Below are 16 crystals that contain cobalt. The columns give their mean nearest-neighbour distance, degree of spin polarisation near the Fermi level, Fermi velocity and maximum atomic spin moment. These values come from LDA calculations in VASP.

```
crystal      structure  mean nearest-neighbour distance (Å)  degree of spin polarisation (%)  mean Fermi velocity (×10⁵ m/s)  max. spin moment of an atom (μB)
CoCu2         fluorite                               2.3150                             75.1                             1.4                             1.223
AlCo2Ag         P4/mmm                               2.5632                             70.5                             2.0                             0.928
FeCoRhSi         F-43m                               2.4586                             66.4                             1.9                             2.588
FeCo2Si        Heusler                               2.3768                             65.8                             2.1                             2.471
FeCoIrSi         F-43m                               2.4742                             65.6                             1.9                             2.493
Co2RuSi        Heusler                               2.4445                             57.3                             1.7                             1.092
Co2Pd        CdI2 type                               2.4310                             55.2                             3.7                             1.677
Co2SiGe         P4/mmm                               2.4209                             35.8                             2.8                             0.350
FeCo2Cu         P4/mmm                               2.4379                             30.7                             2.9                             2.456
CoNiC2          P4/mmm                               2.1183                             25.5                             3.7                             0.615
Co2Si     antifluorite                               2.2392                             17.4                             3.1                             0.126
Fe3Co             Cmmm                               2.3812                              7.0                             2.7                             2.122
TiAlCo2         P4/mmm                               2.4701                              4.3                             2.6                             0.147
In2CoNi         P4/mmm                               2.6453                              3.0                             4.1                             0.428
TaCoNiRu          Pmmm                               2.5863                              1.3                             2.7                             0.385
Fe3Co             R-3m                               2.3865                              0.9                             3.2                             2.174
```

Of all crystals here, In2CoNi has the highest Fermi velocity. Its value is 4.1 ×10⁵ m/s. The lowest Fermi velocity is that of CoCu2, at 1.4 ×10⁵ m/s. The Fermi velocity mostly falls as the degree of spin polarisation near the Fermi level grows. A few crystals may break this pattern. An exception: Co2Pd has a degree of spin polarisation near the Fermi level of 55.2 %, above the 4.3 % of TiAlCo2. Its Fermi velocity, 3.7 ×10⁵ m/s, is higher than the 2.6 ×10⁵ m/s of TiAlCo2. Consider the 3 crystals that contain nickel. On average their Fermi velocity is 3.5 ×10⁵ m/s. The other crystals average 2.5 ×10⁵ m/s.